The values below are Young's modulus, lattice parameter a and maximum zone-centre phonon frequency without LO shift of 6 crystals of space group Pmm2 that contain antimony, computed with PBEsol as implemented in the unnamed plane-wave code.

```
crystal     Young's modulus (GPa)   a (Å)  max. phonon at Γ, no LO shift (cm⁻¹)
In6Sb5P                     55.73  4.5328                                   293
In6Sb3AsP2                  61.64  4.4129                                   288
AlGa2InSb4                  69.17  4.4010                                   320
Al6Sb5P                     78.80  4.2704                                   398
Ga6Sb5P                     80.56  4.2450                                   333
AlGaSbP                     94.06  4.0873                                   396
```

- In this table, the lattice parameter a tends to fall as the maximum zone-centre phonon frequency without LO shift rises.
- In6Sb5P has a higher maximum zone-centre phonon frequency without LO shift than In6Sb3AsP2 (293 cm⁻¹ against 288 cm⁻¹), yet its lattice parameter a is larger: 4.5328 Å against 4.4129 Å.
- A mean maximum zone-centre phonon frequency without LO shift of 300 cm⁻¹ holds for the 3 crystals that contain indium, and a mean of 376 cm⁻¹ for all others.
- Down one group, with everything else unchanged, the maximum zone-centre phonon frequency without LO shift falls throughout: Al6Sb5P 398 cm⁻¹, Ga6Sb5P 333 cm⁻¹, In6Sb5P 293 cm⁻¹.
- Of all entries, Al6Sb5P has the highest maximum zone-centre phonon frequency without LO shift, 398 cm⁻¹, and In6Sb3AsP2 the lowest, 288 cm⁻¹.